For 7 crystals that contain phosphorus, the table gives the formation energy, degree of spin polarisation near the Fermi level and Fermi velocity as calculated with PBE in the unnamed plane-wave code.

```
crystal          formation energy (eV/atom)  degree of spin polarisation (%)  mean Fermi velocity (×10⁵ m/s)
TiMnAsP (P3m1)                        -0.71                               15                           2.964
MnCrP2 (P-3m1)                        -0.51                                6                           2.863
VMnP2 (P-3m1)                         -0.68                                5                           2.520
CoSnPF (P4/mmm)                       -0.38                               75                           3.859
NiSnPF (P4/mmm)                       -0.47                               79                           2.305
TiMnP2 (P-3m1)                        -0.84                               17                           2.961
NbMnP2 (P-3m1)                        -0.75                               13                           3.012
```

The Fermi velocity ranges from 2.305 ×10⁵ m/s for NiSnPF to 3.859 ×10⁵ m/s for CoSnPF. The formation energy does not follow the Fermi velocity in any evident way in this table.